# Computed band gaps for crystals of space group R-3m that contain oxygen

The table lists band gaps for 12 crystals of space group R-3m that contain oxygen, calculated with GLLB-SC in GPAW 26.7.0. These calculations start from structures relaxed with PBEsol. Mean atomic mass follows directly from composition and needs no calculation.

```
crystal,mean atomic mass (u),band gap (eV)
Ba2SO,80.7,4.413
InAgO2,63.7,1.339
Mg2Pt3O8,58.6,3.085
Cs2CdS2O6,48.9,5.827
Cu2O,47.7,2.379
AlAgO2,41.7,2.669
ZrTiO4,33.8,3.435
AlCuO2,30.6,3.395
MgZnO2,30.4,4.898
KScO2,29.0,7.029
K2CaC2O6,21.7,8.033
NaAlO2,20.5,8.746
```

Band gap is largest for NaAlO2, at 8.746 eV, and smallest for InAgO2, at 1.339 eV. The table shows band gap falling as mean atomic mass rises. Crystals with a higher mean atomic mass mostly have a smaller band gap. The tendency does not hold for Ba2SO and Cu2O. Despite a higher mean atomic mass (80.7 u against 47.7 u), Ba2SO has a larger band gap, 4.413 eV against 2.379 eV.